**Calculated net spin moments per atom of crystals that contain oxygen**

The table below gives net spin moments per atom for 7 crystals that contain oxygen, calculated with AM05 using SIESTA. No calculation went into the mean atomic mass. It is derived from the formula of each crystal.

| crystal | structure | net moment per atom (μB) | mean atomic mass (u) |
|---|---|---|---|
| Ba2TaFeO6 | Fm-3m | 0.48 | 60.7 |
| BaCaRu2O6 | Imm2 | 0.31 | 47.6 |
| Na2LiOs2O6 | R-3 | 0.05 | 48.1 |
| Hf2TiNbO8 | C2/m | 0.02 | 52.1 |
| SrRuNO2 | P4/mmm | 0.00 | 46.9 |
| MgCu2O3 | Cmc2_1 | 0.00 | 33.2 |
| ZnCdCu2O4 | Pm | 0.00 | 46.1 |

As a rule, the mean atomic mass is higher where the net spin moment per atom is larger. This is a tendency, not a strict law. BaCaRu2O6 and Hf2TiNbO8 go against this tendency. BaCaRu2O6 has the larger net spin moment per atom of the two (0.31 μB against 0.02 μB), yet its mean atomic mass (47.6 u) is lower than that of Hf2TiNbO8 (52.1 u).